Crystals that contain oxygen: band gaps

The table lists the band gaps of 6 crystals that contain oxygen, calculated with rSCAN in VASP. The structures had been relaxed beforehand with a different method, PBEsol. The mean atomic mass needs no calculation of the crystal. The formula gives it.

| crystal | structure | mean atomic mass (u) | band gap (eV) |
|---|---|---|---|
| TiFe2BiO6 | R3 | 46.45 | 0.000 |
| TiSnO4 | Pmn2_1 | 38.43 | 2.277 |
| ZrHfO4 | I4_1/a | 55.62 | 4.839 |
| LaFeAsO | P4/nmm | 71.42 | 0.000 |
| TiVO4 | I-4m2 | 27.13 | 0.000 |
| SrTiO3 | I4/mcm | 36.70 | 2.328 |

Here the mean atomic mass does not follow the band gap in any clear pattern.